Here, 14 crystals that contain oxygen are listed with their longitudinal speed of sound, elastic constant C13, elastic constant C11 and maximum zone-centre phonon frequency without LO shift. Each value was computed with MACE-MPA-0+D3(BJ) in MACE.

```
crystal,structure,longitudinal speed of sound (km/s),C13 (GPa),C11 (GPa),"max. phonon at Γ, no LO shift (cm⁻¹)"
MgSiO3,R-3c,7.6,37.87,259,1029
ZnCdSn2O6,R3,5.4,87.36,264,603
Li2NbBiO6,R-3,6.1,91.09,219,730
BaCaTi2O6,P4mm,6.3,81.46,318,762
Li2TiTeO6,R3,7.5,90.63,252,784
AlIn3O6,R3,6.5,109.29,310,626
LaGaBi2O6,R3,4.4,76.62,196,573
LuAl2GaO6,R3,7.1,114.46,359,700
CaPbO3,R-3,5.1,72.38,208,544
CaHfAl2O6,P4/mmm,7.7,113.73,352,842
YNbSi2O8,I-4m2,8.2,129.00,349,1014
Zr4BiSb3O14,R-3m,6.5,121.29,263,741
Rb3AuO2,R-3c,2.8,21.71,36,487
CsLiNb2O6,R3,4.4,16.31,142,767
```

The columns for longitudinal speed of sound and maximum zone-centre phonon frequency without LO shift show a trend. The maximum zone-centre phonon frequency without LO shift mostly increases as the longitudinal speed of sound increases. One exception can be seen when AlIn3O6 is compared with CsLiNb2O6. AlIn3O6 has the higher longitudinal speed of sound, 6.5 km/s against 4.4 km/s. But its maximum zone-centre phonon frequency without LO shift is lower, 626 cm⁻¹ against 767 cm⁻¹. Likewise, LuAl2GaO6 and BaCaTi2O6 go against the tendency. The longitudinal speed of sound is higher for LuAl2GaO6 (7.1 km/s) than for BaCaTi2O6 (6.3 km/s). The maximum zone-centre phonon frequency without LO shift of LuAl2GaO6 (700 cm⁻¹) is nevertheless lower than that of BaCaTi2O6 (762 cm⁻¹).